# Debye temperature, Young's modulus and Poisson's ratio, computed for crystals of space group Cmmm

For 15 crystals of space group Cmmm, this entry gives Debye temperature, Young's modulus and Poisson's ratio as obtained from SevenNet-l3i5 calculations in SevenNet 0.13.0.

```
crystal    elastic Debye temperature (K)  Young's modulus (GPa)  Poisson's ratio
Ta3Nb                              138.6                   48.6            0.457
In4TeSeO4                          180.4                   38.3            0.415
MgZnSe2                            196.9                   32.6            0.380
LaZnPt4                            204.1                  104.4            0.382
AgMo3                              230.4                   85.7            0.427
TaW                                238.2                  163.8            0.391
ZrTi2C                             311.3                   77.1            0.361
Sr4MgZnN4                          327.8                   76.0            0.282
AlCoCu2                            398.5                  146.8            0.349
Hf2AlB2                            421.2                  236.2            0.293
TaNbO4                             438.1                  188.6            0.358
ZrTeO4                             466.4                  167.7            0.320
NaLiTa2O6                          552.8                  241.6            0.207
W2MoO9                             563.7                  243.4            0.241
Zr2NbSiO8                          630.0                  246.7            0.305
```

Zr2NbSiO8 shows the highest Young's modulus in the table (246.7 GPa), while MgZnSe2 shows the lowest (32.6 GPa). The Debye temperature and the Young's modulus mostly rise together in this table. Sr4MgZnN4 runs against this tendency: its Debye temperature of 327.8 K is higher than that of LaZnPt4 (204.1 K), yet its Young's modulus, 76.0 GPa, is lower than the 104.4 GPa of LaZnPt4. Averaged over the 3 crystals that contain zinc, the Young's modulus is 71.0 GPa, against 157.0 GPa for the rest.